For 8 crystals of four elements, the table gives the mean nearest-neighbour distance and density of states near the Fermi level as calculated with LDA. The calculations were run in VASP 6.6.1. The mean atomic mass is given by the formula alone, so it is not a calculated result.

| crystal | mean nearest-neighbour distance (Å) | DOS within 0.2 eV of the Fermi level (states/eV per atom) | mean atomic mass (u) |
|---|---|---|---|
| NbRuCN (P-6m2) | 2.04 | 0.739 | 55 |
| BaNaTi2O6 (P4/mmm) | 2.10 | 0.510 | 35 |
| Sr2LaZrO6 (Fm-3m) | 2.26 | 0.582 | 50 |
| ZrHfTa2Si4 (Pmm2) | 2.70 | 0.442 | 93 |
| Sr2TiBiO6 (Fm-3m) | 2.14 | 0.194 | 53 |
| Ga3SbAsP (P3m1) | 2.41 | 0.030 | 73 |
| In2AgAuPt4 (P4/mmm) | 2.81 | 0.187 | 164 |
| ZnCdPF (P-6m2) | 2.33 | 0.097 | 57 |

- The mean nearest-neighbour distance ranges from 2.04 Å for NbRuCN to 2.81 Å for In2AgAuPt4.
- Looking down the columns, the crystals with the higher mean atomic mass usually also have the larger mean nearest-neighbour distance.
- This does not hold for NbRuCN and Sr2LaZrO6. Although NbRuCN has a higher mean atomic mass, 55 u against 50 u, its mean nearest-neighbour distance of 2.04 Å is smaller than the 2.26 Å of Sr2LaZrO6.